We calculated the electron affinity, band gap, ionisation energy and mean nearest-neighbour distance of 17 films that contain oxygen with PBE in GPAW, and the results are listed below.

```
crystal          crystal structure                     film  electron affinity (eV)  band gap (eV)  ionisation energy (eV)  mean nearest-neighbour distance (Å)
BaSrO2(110)                 P4/mmm                    8.2 Å                   1.197          1.854                     3.1                               2.6021
Y2O3(0001)                   P-3m1                    5.9 Å                   2.480          3.873                     6.4                               2.2838
KNa2AuO2(001)                 Pnnm                    7.9 Å                   1.807          1.181                     3.0                               2.2099
Sr2HfO4(010)                  Pbam                   15.5 Å                   1.438          2.865                     4.3                               2.2039
CaMgZnO3(001)                    –   9 Å, Ca at the surface                   1.537          1.343                     2.9                               2.1259
LuYO3(11-20)                  P3m1                    3.6 Å                   2.008          2.713                     4.7                               2.0946
ZrHfO4(001)                   P2_1                   15.8 Å                   1.637          2.900                     4.5                               2.0636
SnO2(100)                   rutile                    7.2 Å                   6.377          1.600                     8.0                               2.0424
HfO2(100)                 P4_2/mnm                    9.7 Å                   3.579          4.130                     7.7                               2.0225
ZnCdO2(11-20)                 P3m1                    6.9 Å                   4.881          0.929                     5.8                               1.9871
CrAuO2(11-20)                 R-3m                    9.1 Å                   4.016          0.354                     4.4                               1.9847
ZnO(10-10)                       –  11 Å, Zn at the surface                   4.927          0.897                     5.8                               1.9436
KAlMo2O8(10-10)              P-3m1                    4.9 Å                   5.821          0.482                     6.3                               1.8038
Ge2N2O(110)                   Imm2                    8.8 Å                   5.121          1.699                     6.8                               1.7968
GeO2(0001)                       –   10 Å, O at the surface                   4.926          3.321                     8.2                               1.7705
SiO2(001)                        –    9 Å, O at the surface                   4.572          3.575                     8.1                               1.6066
ZnP2O6(001)                   C2/c                    7.1 Å                   4.902          1.968                     6.9                               1.5843
```

The ionisation energy ranges from 2.9 eV for CaMgZnO3(001) up to 8.2 eV for GeO2(0001). The ionisation energy and the electron affinity mostly go up together in this table: a higher ionisation energy usually comes with a larger electron affinity. SiO2(001) goes against this: its ionisation energy is higher than that of KAlMo2O8(10-10) (8.1 eV against 6.3 eV), yet its electron affinity is smaller (4.572 eV against 5.821 eV). With ionisation energy values of 6.4 eV and 6.3 eV, Y2O3(0001) and KAlMo2O8(10-10) are hard to tell apart, but their electron affinity of 2.480 eV and 5.821 eV sets them clearly apart.